## Computed density of states near the Fermi level and work function for films with (110) faces

This table contains density of states near the Fermi level and work function of 12 films with (110) faces, computed at the LDA level with GPAW. Structural relaxation had been carried out separately, with r2SCAN, prior to these calculations.

| crystal | crystal structure | film | DOS within 0.2 eV of the Fermi level (states/eV per atom) | work function (eV) |
|---|---|---|---|---|
| TiTaSi2Ge2(110) | F222 | 8.5 Å | 0.64 | 4.41 |
| TiRu(110) | CsCl type | 10.8 Å | 0.70 | 4.74 |
| TaC(110) | zinc blende | 17.0 Å | 0.39 | 4.39 |
| Zr3AlIn2(110) | P4/mmm | 8.7 Å | 1.02 | 4.04 |
| Cd(110) | I4/mmm | 13.6 Å | 0.30 | 4.23 |
| Al3Ru2(110) | I4/mmm | 8.7 Å | 0.52 | 4.84 |
| Ag5Au4(110) | I4/mmm | 12.2 Å | 0.30 | 5.08 |
| LiBi(110) | P4/mmm | 14.2 Å | 0.43 | 3.91 |
| TiTaSi4(110) | F222 | 8.3 Å | 0.57 | 4.43 |
| TiAlCu2(110) | Heusler | 8.4 Å | 0.65 | 4.76 |
| ZrTiCN(110) | P4/mmm | 9.0 Å | 0.28 | 3.50 |
| MgGaNi2(110) | Heusler | 8.3 Å | 0.49 | 4.48 |

The density of states near the Fermi level is highest for Zr3AlIn2(110) and lowest for ZrTiCN(110), with values of 1.02 states/eV per atom and 0.28 states/eV per atom respectively. No clear relation between the density of states near the Fermi level and the work function is seen in this table. The mean density of states near the Fermi level is 0.73 states/eV per atom for the 3 crystals that contain aluminium and 0.46 states/eV per atom for all others.